# Calculated maximum atomic spin moment and surface energy of films with (110) faces

The maximum atomic spin moment and surface energy given below for 16 films with (110) faces were obtained from r2SCAN calculations performed with the unnamed plane-wave code.

\begin{tabular}{lrrrr}
\hline
crystal & crystal structure & film & max. spin moment of an atom (μB) & surface energy (J/m²) \\
\hline
MnRhSb(110) & half-Heusler & 6.4 Å & 4.3 & 1.24 \\
MnAl2Ni(110) & P4/mmm & 4.0 Å & 3.9 & 1.71 \\
MnAlCo2(110) & Heusler & 9.9 Å & 3.5 & 2.36 \\
FeNi(110) & P4/mmm & 5.2 Å & 3.2 & 2.57 \\
FeCo(110) & CsCl type & 8.0 Å & 3.1 & 2.68 \\
TaCrO4(110) & I4\_1md & 9.3 Å & 2.4 & 1.44 \\
Al5CoRu4(110) & P4/mmm & 4.2 Å & 1.8 & 2.46 \\
Cs2TlMoF6(110) & Fm-3m & 10.1 Å & 1.7 & 0.27 \\
Ta5CoMo4(110) & P4/mmm & 6.8 Å & 1.7 & 2.80 \\
NiMoO4(110) & Cmcm & 4.7 Å & 1.6 & 0.68 \\
Al4GaCo5(110) & P4/mmm & 4.0 Å & 1.6 & 2.13 \\
NbVO4(110) & I4\_1md & 9.4 Å & 1.5 & 1.12 \\
TiAlAg2(110) & P4/mmm & 6.3 Å & 1.4 & 1.30 \\
VO2(110) & rutile & 9.6 Å & 1.4 & 0.56 \\
TaAlCo2(110) & Heusler & 8.3 Å & 1.2 & 2.78 \\
MgVO3(110) & Cmcm & 18.6 Å & 0.8 & 1.29 \\
\hline
\end{tabular}

Within this set, the surface energy shows no systematic dependence on the maximum atomic spin moment. Across the table, the maximum atomic spin moment is largest for MnRhSb(110) (4.3 μB) and smallest for MgVO3(110) (0.8 μB).